## Crystals that contain selenium: volume per atom and formation energy

For 11 crystals that contain selenium, the table gives the volume per atom and formation energy as calculated with LDA. The calculations were run in SIESTA. The mean atomic mass needs no calculation of this kind, since it follows from the formula of each crystal.

```
crystal             volume per atom (Å³)  formation energy (eV/atom)  mean atomic mass (u)
TiReSeS3 (P3m1)                   17.722                      -0.966                  68.2
LiInCo4Se8 (F-43m)                18.657                      -0.348                  70.7
NiAsSe3 (C2/m)                    20.273                      -0.097                  74.1
NbWSeS3 (P3m1)                    18.290                      -1.080                  75.3
ReMo3TeSe2S5 (Pm)                 18.387                      -0.756                  76.7
BePbSeS (P3m1)                    23.060                      -0.483                  81.8
TiSn2Se6 (R-3)                    23.493                      -0.572                  84.3
GePbSeC (P3m1)                    19.191                       0.390                  92.7
Ge2Sb4Te5Se3 (R3m)                28.150                      -0.167                 107.7
Cd2TeSe (P3m1)                    30.554                      -0.398                 107.8
Cd2PbTe2Se (Imm2)                 34.852                      -0.250                 127.7
```

Cd2PbTe2Se has the largest volume per atom in the table, 34.852 Å³, and TiReSeS3 the smallest, 17.722 Å³. On the whole, the mean atomic mass tends to be higher where the volume per atom is larger. Compare LiInCo4Se8 and NbWSeS3: the volume per atom is larger for LiInCo4Se8 (18.657 Å³, against 18.290 Å³), but the mean atomic mass is lower (70.7 u, against 75.3 u). On average, the volume per atom is 27.986 Å³ for the 4 crystals that contain tellurium and 20.098 Å³ for the remaining ones.